### Crystals that contain tin, band gap, formation energy, volume per atom and density from calculation

Calculations with r2SCAN+rVV10 in the unnamed plane-wave code give the band gap, formation energy, volume per atom and density of the 11 crystals that contain tin shown in the table.

```
crystal          structure  band gap (eV)  formation energy (eV/atom)  volume per atom (Å³)  density (g/cm³)
Mg4SiGeSn2O12           R3           3.70                     -2.4887                  9.95             5.23
MgZnSn2O6               R3           2.72                     -2.0854                 11.25             6.25
ZrSnS4                P2/m           0.26                     -1.1742                 23.15             4.04
TiNb2SnSe4S4          C2/m           0.00                     -0.9994                 21.66             5.09
HfSnSe4              P-3m1           0.72                     -0.9928                 25.82             6.57
PtSnS4                Imma           0.86                     -0.5675                 21.78             5.62
MoSnSeS3                Pm           0.00                     -0.4406                 21.96             4.91
GeSnPb6Se8              Cm           0.33                     -0.4070                 30.53             7.03
SnH22C16Br6N2F2        P-1           2.48                     -0.3748                 12.15             2.45
SnSbBr                P3m1           0.00                     -0.2206                 32.22             5.50
FeRu5Sn6              C2/m           0.00                     -0.0695                 19.30             9.13
```

Here density gives no clear indication of formation energy. FeRu5Sn6 has the highest density in the table, at 9.13 g/cm³, and SnH22C16Br6N2F2 the lowest, at 2.45 g/cm³.